**Computed shear modulus, longitudinal speed of sound and formation energy of selected crystals of three elements**

The shear modulus, longitudinal speed of sound and formation energy of 9 crystals of three elements were obtained from PET-MAD-S 1.6 calculations performed with UPET and are collected in the table.

\begin{tabular}{lrrrr}
\hline
crystal & structure & shear modulus (GPa) & longitudinal speed of sound (km/s) & formation energy (eV/atom) \\
\hline
Cu3AuSn4 & C2 & 26.76 & 3.632 & -0.0167 \\
AlIrMo6 & Pm-3 & 116.69 & 5.714 & -0.2232 \\
GaIn2N3 & P3m1 & 64.06 & 5.968 & -0.2295 \\
Cu4I3Br & P-43m & 14.32 & 3.410 & -0.3332 \\
GaIn3As4 & P-43m & 28.61 & 4.158 & -0.3815 \\
Al5As3P2 & R3m & 42.44 & 6.345 & -0.6559 \\
Zn4TeSe3 & Amm2 & 28.13 & 4.170 & -0.7832 \\
Th3ScAs4 & Pm-3m & 55.75 & 4.464 & -1.5306 \\
Lu4SeS3 & Pm-3m & 49.64 & 4.325 & -2.0609 \\
\hline
\end{tabular}

From the values obtained, no clear connection between the formation energy and the longitudinal speed of sound is found.